Computed minimum optical phonon frequency, density, elastic constant C13 and longitudinal speed of sound of crystals of three elements

The table lists the minimum optical phonon frequency, density, elastic constant C13 and longitudinal speed of sound of 10 crystals of three elements, calculated with MACE-MPA-0 in MACE.

| crystal | structure | min. optical phonon at Γ (cm⁻¹) | density (g/cm³) | C13 (GPa) | longitudinal speed of sound (km/s) |
|---|---|---|---|---|---|
| NiIr2Ru | P3m1 | 84 | 16.7 | 190 | 5.512 |
| MgAl2N2 | R-3m | 147 | 3.1 | 60 | 9.022 |
| InCu6Sn | P-6m2 | 74 | 8.8 | 83 | 4.138 |
| Hf2VCo | P4/mmm | 74 | 11.5 | 76 | 4.120 |
| Ta2MoN3 | P-6 | 53 | 12.6 | 206 | 5.507 |
| LiTaO2 | P6_3/mmc | 58 | 9.3 | 65 | 5.712 |
| Ga4InAs5 | R3m | 35 | 5.1 | 31 | 4.269 |
| Hf2GeO6 | P-3m1 | −89 | 9.4 | 193 | 6.191 |
| GaAuTe2 | R3m | 30 | 6.8 | 25 | 2.713 |
| TiPdSi | P-62m | 104 | 6.8 | 134 | 5.976 |

Crystals with a higher density mostly have a higher elastic constant C13 as well. Compare LiTaO2 with TiPdSi: LiTaO2 has the higher density (9.3 g/cm³ versus 6.8 g/cm³) but the lower elastic constant C13 (65 GPa versus 134 GPa). LiTaO2 and Hf2GeO6 have nearly the same density (9.3 g/cm³ and 9.4 g/cm³) but clearly different elastic constants C13 (65 GPa and 193 GPa).

Check the table for negative frequencies first. Each one represents an imaginary mode, and a single imaginary mode is enough to show that the structure is unstable in this form.